Calculations with r2SCAN in the unnamed code supply the minimum optical phonon frequency and minimum direct gap of 14 crystals of space group I-4, which the following table sets side by side. One column, the mean atomic mass, stands apart: the formula determines it, not the calculations.

| crystal | mean atomic mass (u) | min. optical phonon at Γ (cm⁻¹) | minimum direct gap (eV) |
|---|---|---|---|
| NaGa2AgTe4 | 97.6 | 27 | 1.19 |
| ZnAg2GeTe4 | 108.0 | 28 | 0.41 |
| BaLiAgGeSe4 | 80.1 | 37 | 1.17 |
| LiAl2AgTe4 | 84.9 | 41 | 2.37 |
| LiAl2AgSe4 | 60.6 | 49 | 2.70 |
| LiAgB2Se4 | 56.5 | 58 | 2.46 |
| AlGaCu2Se4 | 67.5 | 65 | 0.98 |
| LiAl2AgS4 | 37.1 | 69 | 3.54 |
| AlCu2BSe4 | 60.1 | 69 | 1.83 |
| GeSnS4 | 53.3 | 87 | 2.59 |
| AlGaSe5 | 70.2 | 91 | 2.07 |
| LiH2N | 5.7 | 120 | 4.08 |
| Cd2SiGeN4 | 47.7 | 123 | 2.04 |
| Mg2SiSnN4 | 31.4 | 236 | 2.96 |

Crystals with a higher mean atomic mass mostly have a lower minimum optical phonon frequency. With a mean atomic mass of 70.2 u, AlGaSe5 outranks LiAgB2Se4 at 56.5 u. Its minimum optical phonon frequency, however, comes out higher: 91 cm⁻¹ for AlGaSe5 against 58 cm⁻¹ for LiAgB2Se4.

Mg2SiSnN4 has the highest minimum optical phonon frequency in the table, 236 cm⁻¹, while NaGa2AgTe4 has the lowest, 27 cm⁻¹. The 3 crystals that contain nitrogen have a mean minimum optical phonon frequency of 160 cm⁻¹, while the others average 56 cm⁻¹. The series LiAl2AgS4 69 cm⁻¹, LiAl2AgSe4 49 cm⁻¹, LiAl2AgTe4 41 cm⁻¹ changes a single element down its group, and the minimum optical phonon frequency decreases throughout.